The density, formation energy and mean nearest-neighbour distance of crystals that contain gallium from calculation

Listed in the table are the density, formation energy and mean nearest-neighbour distance of 7 crystals that contain gallium, computed with rev-vdW-DF2 using the VASP code. The mean atomic mass in the table is not a calculated result. It follows directly from the chemical formula.

```
crystal             density (g/cm³)  formation energy (eV/atom)  mean nearest-neighbour distance (Å)  mean atomic mass (u)
Al3GaB2N6 (Cm)                 3.17                      −0.923                               1.6493                 21.36
Ga2TeSe (P6_3mc)               5.15                      −0.418                               2.5227                 86.50
GaIn3Te2S2 (P3m1)              5.06                      −0.380                               2.6553                 91.69
Ga2BiCl (P-6m2)                5.43                      −0.259                               2.6580                 95.97
GaSb (zinc blende)             5.41                      −0.126                               2.6729                 95.74
GaCI (P-3m1)                   5.80                       0.182                               2.1869                 69.54
Ga2B2PN3 (P-6m2)               3.34                       1.110                               1.8703                 29.26
```

As a rule, though not without exceptions, the crystals whose mean atomic mass is higher also have a larger mean nearest-neighbour distance. Not every pair follows this pattern. Compare Ga2BiCl and GaSb: Ga2BiCl has the higher mean atomic mass, 95.97 u to 95.74 u, and still its mean nearest-neighbour distance, 2.6580 Å, is smaller than the 2.6729 Å of GaSb. The mean nearest-neighbour distance is largest for GaSb (2.6729 Å) and smallest for Al3GaB2N6 (1.6493 Å).